### Densities of states near the Fermi level in crystals of space group P-6m2 that contain nitrogen

We use the unnamed code to calculate, with HSE06, the densities of states near the Fermi level of 11 crystals of space group P-6m2 that contain nitrogen. The table collects the results. r2SCAN supplies the relaxed structures on which these calculations rest. The formula fixes the mean atomic mass, so no calculation enters it.

```
crystal    mean atomic mass (u)  DOS within 0.2 eV of the Fermi level (states/eV per atom)
AlMo4SiN2                 58.36                                                      0.579
Ta2VRu2N5                 68.50                                                      0.509
W3Mo2N5                   81.35                                                      0.468
Ti2Ta2VN5                 57.86                                                      0.362
Ti4AlSiN2                 34.32                                                      0.362
V2W3N5                    72.34                                                      0.358
Zr4AlSiN2                 56.00                                                      0.322
Nb4AlSiN2                 56.84                                                      0.313
TiTaCN                    63.71                                                      0.230
Zr2W3N5                   80.40                                                      0.175
TaWCN                     97.70                                                      0.111
```

AlMo4SiN2 has the highest density of states near the Fermi level in the table, 0.579 states/eV per atom, and TaWCN has the lowest density of states near the Fermi level, 0.111 states/eV per atom. In this table, the density of states near the Fermi level and the mean atomic mass show no clear relation. With a density of states near the Fermi level of 0.362 states/eV per atom for Ti4AlSiN2 and 0.358 states/eV per atom for V2W3N5, the two are close. Their mean atomic mass is not: 34.32 u and 72.34 u.